This section reports the mean nearest-neighbour distance and band gap of 13 crystals of space group R3m that contain sulfur. The values were computed at the LDA level using VASP 6.6.1.

```
crystal     mean nearest-neighbour distance (Å)  band gap (eV)
WSeS                                     2.4342           0.81
BeCd3Hg3S7                               2.4092           0.16
Mg2SeS                                   2.4561           2.63
AlAgSeS                                  2.3012           0.00
Zn3BeHg3S7                               2.2998           0.30
Cd3HgTe3S                                2.6335           0.17
ReSeS                                    2.4248           0.00
TiSeS                                    2.4395           0.00
MgZn4PbS6                                2.3515           0.59
BePbTeS                                  2.3362           0.00
ZrSeS                                    2.5901           0.00
Sn4Se3S5                                 2.5924           0.36
Mg3BeHg3S7                               2.3742           0.54
```

The mean nearest-neighbour distance ranges from 2.2998 Å for Zn3BeHg3S7 to 2.6335 Å for Cd3HgTe3S. In this table, the band gap and the mean nearest-neighbour distance show no clear relation.